### Work function and density of states near the Fermi level across a set of films that contain nickel

In VASP, with r2SCAN+rVV10, the work function and density of states near the Fermi level were calculated for 11 films that contain nickel, and the table reports the results. Before these calculations, all structures were relaxed with PBEsol.

```
crystal	crystal structure	film	work function (eV)	DOS within 0.2 eV of the Fermi level (states/eV per atom)
Al2NiPt(100)	P2_1	14.2 Å	4.550	0.27
NiPd2IrGe2(001)	P-4m2	12.7 Å	4.782	0.43
Al6Ni5Cu(010)	Cmmm	6.1 Å	4.817	0.45
TiNiSi2(100)	Pmn2_1	3.8 Å	4.599	0.52
Ni3Bi4(001)	C2/m	10.9 Å	4.199	0.57
SrNi2Ge2(101)	I4/mmm	7.7 Å	4.420	0.58
Ni6Cu2AuSn3(10-10)	P-3m1	10.9 Å	4.678	0.58
NiTeSe(11-20)	P3m1	7.4 Å	4.897	0.62
NiAuSn(001)	–	12 Å, Sn at the surface	4.578	0.65
MnNi2Sn(110)	Heusler	4.2 Å	4.455	0.65
Ni2Cu3(100)	C2/m	7.2 Å	4.838	1.17
```

For these crystals, knowing the density of states near the Fermi level says little about the work function. The density of states near the Fermi level ranges from 0.27 states/eV per atom for Al2NiPt(100) to 1.17 states/eV per atom for Ni2Cu3(100). Of the entries, 3 contain copper, and their mean density of states near the Fermi level is 0.73 states/eV per atom, compared with 0.54 states/eV per atom for the remaining crystals.